**Table of work function and density of states near the Fermi level for films with (100) faces**

The table below lists the calculated work function and density of states near the Fermi level of 10 films with (100) faces, obtained with LDA in PySCF. Before these calculations, all structures were relaxed with a different method, PBE.

| crystal | crystal structure | film | work function (eV) | DOS within 0.2 eV of the Fermi level (states/eV per atom) |
|---|---|---|---|---|
| AlSb(100) | I-4m2 | 5.5 Å | 4.433 | 0.3 |
| NbW2Si6(100) | C2/m | 11.9 Å | 5.040 | 0.3 |
| Al3Ag(100) | – | 10 Å, Al at the surface | 4.284 | 0.3 |
| Al5Bi2Sb3(100) | – | 14 Å, Bi at the surface | 4.357 | 0.4 |
| SnSb(100) | P4/mmm | 15.5 Å | 4.397 | 0.5 |
| Sn(100) | I4_1/amd | 14.8 Å | 4.494 | 0.6 |
| PdPtSi2(100) | Pmn2_1 | 3.5 Å | 4.895 | 0.7 |
| LaGeSn(100) | I-4m2 | 4.3 Å | 3.759 | 0.7 |
| WSi2(100) | I4/mmm | 6.5 Å | 5.251 | 0.7 |
| W2Mo3(100) | C2/m | 6.5 Å | 4.551 | 1.1 |

Comparing work function with density of states near the Fermi level row by row, no consistent pattern appears.